## Outward shift of the neighbours and maximum shift of a host atom for point defects in crystals that contain zinc

This table holds calculated outward shift of the neighbours and maximum shift of a host atom for 6 point defects in crystals that contain zinc. The method is PET-OMat-S, and the program is UPET.

```
crystal,crystal structure,defect,mean outward shift of neighbours (Å),max. shift of a host atom (Å)
ZnS,P6_3mc,"Zn-on-S antisite (site 1 of 3), cell of 36 atoms",0.15,0.2
La4Mg3Zn,Im-3m,"La vacancy, cell of 31 atoms",-0.05,0.2
ZrZnNi4,F-43m,"Zr vacancy, cell of 23 atoms",-0.07,0.3
ZnHgS2,R3m,"S-on-Hg antisite, cell of 28 atoms",-0.05,0.3
ZnCd3Se4,P-43m,"Se vacancy, cell of 31 atoms",-0.25,0.6
Zn4CdSe5,R3m,"Se vacancy (site 4 of 5), cell of 29 atoms",-0.23,0.8
```

Crystals with a larger maximum shift of a host atom mostly have a smaller outward shift of the neighbours. Compare the Se vacancy in Zn4CdSe5 with the Se vacancy in ZnCd3Se4. With 0.8 Å, the Se vacancy in Zn4CdSe5 has the larger maximum shift of a host atom (against 0.6 Å), yet its outward shift of the neighbours of -0.23 Å is larger than the -0.25 Å of the Se vacancy in ZnCd3Se4.